# Worked example: the ionisation energy and minimum direct gap of films that contain gallium

Here we look at 8 films that contain gallium. Their ionisation energy and minimum direct gap, as listed below, are results of calculations with WC, performed in SIESTA 5.4.2.

| crystal | crystal structure | film | ionisation energy (eV) | minimum direct gap (eV) |
|---|---|---|---|---|
| Ga2Se3(10-11) | R-3c | 8.0 Å | 5.811 | 0.95 |
| GaBi(110) | zinc blende | 4.6 Å | 4.253 | 1.10 |
| AlGaInN3(100) | – | 10 Å, Ga at the surface | 5.582 | 1.10 |
| GaCuSe2(110) | I-42d | 9.9 Å | 5.209 | 1.14 |
| GaAs(110) | zinc blende | 8.0 Å | 4.901 | 1.34 |
| GaInAsP(11-20) | R3m | 8.1 Å | 5.030 | 1.35 |
| GaIn2P3(100) | I-4m2 | 4.0 Å | 5.234 | 1.53 |
| Y3GaO6(0001) | – | 10 Å, Ga at the surface | 6.503 | 3.94 |

The ionisation energy ranges from 4.253 eV for GaBi(110) to 6.503 eV for Y3GaO6(0001). Knowing the ionisation energy of a crystal in this table does not allow a reliable guess at its minimum direct gap.